Below are 19 point defects in crystals that contain cobalt. For each, the table gives distance to the site's neighbours and change in volume per atom as calculated with PET-OMat-S in UPET.

| crystal | crystal structure | defect | mean distance to neighbours (Å) | change in volume (%) |
|---|---|---|---|---|
| Al2Co | P-3m1 | 25% Zn | 2.7351 | 2.99 |
| CoRuSi | P-62m | 11.1% Ni | 2.5572 | −1.49 |
| AlCo2Ni | I4/mmm | 11.1% Cd | 2.6079 | 1.87 |
| CoP3 | Im-3 | Ni-doped, cell of 32 atoms | 2.2685 | 0.37 |
| FeCo6Ni5 | P3m1 | 5% Pd | 2.5310 | 1.03 |
| Co3Ni4Pt | P4/mmm | 6.25% Cu | 2.5795 | 0.28 |
| TaNbCo4 | F-43m | Al-doped, cell of 24 atoms | 2.4004 | 1.38 |
| CoSi2 | fluorite | Ni-doped, cell of 24 atoms | 2.3461 | 0.09 |
| Sr2Co2O5 | P4/mmm | 25% Mn | 1.9034 | 1.35 |
| Al2CoAg | P4/mmm | Zn-doped, cell of 32 atoms | 2.5406 | −0.05 |
| Fe2Co3Ni3 | Pmmm | Cu-doped, cell of 32 atoms | 2.5179 | 0.35 |
| Co3Rh | P-6m2 | 11.1% Pd | 2.6125 | 0.31 |
| CoSi | P2_13 | 6.25% Fe | 2.5333 | 0.03 |
| TaCo4Ir | F-43m | Zn-doped, cell of 24 atoms | 2.4060 | 0.57 |
| Al7Co | P-1 | Mn-doped, cell of 32 atoms | 2.7455 | 0.58 |
| Fe4CoNiPt2 | Amm2 | 25% Ga | 2.5499 | −0.83 |
| Co | fcc | 12.5% Ru | 2.5188 | 3.97 |
| CoCuSn4 | P4/mmm | Fe-doped, cell of 24 atoms | 2.6924 | −2.30 |
| CoNi3Si8 | R-3m | 4.17% As | 2.3891 | 1.28 |

No clear trend connects distance to the site's neighbours with change in volume per atom for these crystals. Similar distance to the site's neighbours does not mean similar change in volume per atom here. CoRuSi with 11.1% Ni and FeCo6Ni5 with 5% Pd have 2.5572 Å and 2.5310 Å, but −1.49 % and 1.03 %.